Using VASP at the PBE level, we obtain the volume per atom, net spin moment per atom and formation energy of 10 crystals of space group R-3m that contain platinum, listed in the table. The formula fixes the mean atomic mass, so this column is not a calculated result. As a rule, PBE yields volumes a little above the measured ones and densities a little below them.

| crystal | mean atomic mass (u) | volume per atom (Å³) | net moment per atom (μB) | formation energy (eV/atom) |
|---|---|---|---|---|
| LuCo3Pt2Sb | 123.38 | 15.6 | 0.00 | -0.451 |
| Ca3Ni6PtB2 | 57.42 | 13.8 | 0.00 | -0.478 |
| La3Fe7Pt2 | 99.82 | 17.3 | 0.00 | -0.149 |
| Mn3Pt5SnSb | 138.07 | 16.7 | 1.28 | -0.273 |
| Ni4Pt | 85.97 | 12.2 | 0.59 | 0.030 |
| Mn3Fe5Pt2 | 83.42 | 12.5 | 1.84 | 0.072 |
| Al2Co5Pt | 67.96 | 12.2 | 0.87 | -0.242 |
| Fe5Ni3Pt2 | 84.55 | 12.8 | 1.74 | 0.027 |
| Y4Cr6Pt7 | 119.60 | 18.1 | 0.00 | -0.442 |
| Ni2PdPt | 104.72 | 13.5 | 0.50 | 0.000 |

The formation energy and the net spin moment per atom tend to move together: where the formation energy is higher, the net spin moment per atom is usually larger too. A comparison of Ni2PdPt and Mn3Pt5SnSb runs against this tendency. Ni2PdPt has the higher formation energy of the two (0.000 eV/atom against -0.273 eV/atom), while its net spin moment per atom (0.50 μB) is smaller than that of Mn3Pt5SnSb (1.28 μB). The mean net spin moment per atom is 1.19 μB among the 3 crystals that contain iron and 0.46 μB among the others.